Crystals of two elements: product of resistivity and mean free path and Drude plasma energy

For 7 crystals of two elements, the product of resistivity and mean free path and Drude plasma energy were calculated with RPBE using SIESTA. The results are collected in the following table. Structural relaxation was carried out separately, with PBEsol, before the present calculations. The mean atomic mass listed in the table is not a calculated result. It follows directly from the chemical formula.

```
crystal,structure,resistivity × mean free path (×10⁻¹⁶ Ω m²),mean atomic mass (u),Drude plasma energy (eV)
WC,WC type,26.27,98,3.197
Li3In2,R-3m,16.83,50,5.506
MoC,WC type,16.18,54,4.274
Li3Ga2,R-3m,15.20,32,5.746
Li3Zn2,R-3m,10.22,30,6.566
InAg2,R-3m,8.65,110,8.748
AuPt,P4/mmm,7.80,196,6.962
```

The highest Drude plasma energy in the table belongs to InAg2, at 8.748 eV. The lowest belongs to WC, at 3.197 eV. In most cases, a crystal with a higher Drude plasma energy has a smaller product of resistivity and mean free path. Comparing Li3In2 with MoC gives a counterexample. The Drude plasma energy is higher for Li3In2 (5.506 eV against 4.274 eV), while the product of resistivity and mean free path is larger (16.83 ×10⁻¹⁶ Ω m² against 16.18 ×10⁻¹⁶ Ω m²).